Below are density, mean nearest-neighbour distance and formation energy for 14 crystals that contain molybdenum. They come from calculations with SevenNet-l3i5, carried out in SevenNet. The mean atomic mass is fixed by the formula and is not an output of the calculations.

\begin{tabular}{lrrrrr}
\hline
crystal & structure & density (g/cm³) & mean nearest-neighbour distance (Å) & formation energy (eV/atom) & mean atomic mass (u) \\
\hline
CoNiMo2 & Pmmm & 9.8 & 2.5793 & 0.0465 & 77 \\
WMo2 & I4/mmm & 13.0 & 2.7360 & -0.0361 & 125 \\
Nb3Mo & Fm-3m & 8.8 & 2.8399 & -0.0663 & 94 \\
Fe2Mo & P6\_3/mmc & 9.4 & 2.4456 & -0.0724 & 69 \\
MoGe2 & I4/mmm & 8.7 & 2.6932 & -0.1698 & 80 \\
Nb2AlCo7Mo3 & R3m & 9.0 & 2.4707 & -0.1828 & 70 \\
Mo2N & I4\_1/amd & 9.3 & 2.1031 & -0.2990 & 69 \\
CrWMoN3 & R32 & 10.7 & 2.1368 & -0.3352 & 62 \\
TaWMoAs2P & Cm & 10.8 & 2.5304 & -0.3654 & 107 \\
CoMoSi4 & P4/mmm & 5.2 & 2.4056 & -0.3657 & 45 \\
Cr2MoSi6 & C222 & 5.4 & 2.4746 & -0.3950 & 41 \\
ZrMo3Si8 & C222 & 5.8 & 2.5540 & -0.4752 & 50 \\
Ti3Al2Mo3C4 & P-3m1 & 5.8 & 2.2354 & -0.5011 & 44 \\
TiMoCN & R3m & 6.9 & 2.1226 & -0.7531 & 42 \\
\hline
\end{tabular}

On the whole, the mean atomic mass rises with the formation energy: where the formation energy is higher, the mean atomic mass is mostly higher too. Compare Fe2Mo and TaWMoAs2P: formation energy -0.0724 eV/atom and -0.3654 eV/atom, mean atomic mass 69 u and 107 u. Here the crystal with the higher formation energy has the lower mean atomic mass, against the trend.

The mean formation energy is -0.4624 eV/atom for the 3 crystals that contain nitrogen and -0.2348 eV/atom for the rest. TaWMoAs2P and CoMoSi4 have nearly the same formation energy (-0.3654 eV/atom and -0.3657 eV/atom), but their mean atomic masses differ clearly, 107 u against 45 u. The highest formation energy in the table belongs to CoNiMo2 (0.0465 eV/atom), the lowest to TiMoCN (-0.7531 eV/atom).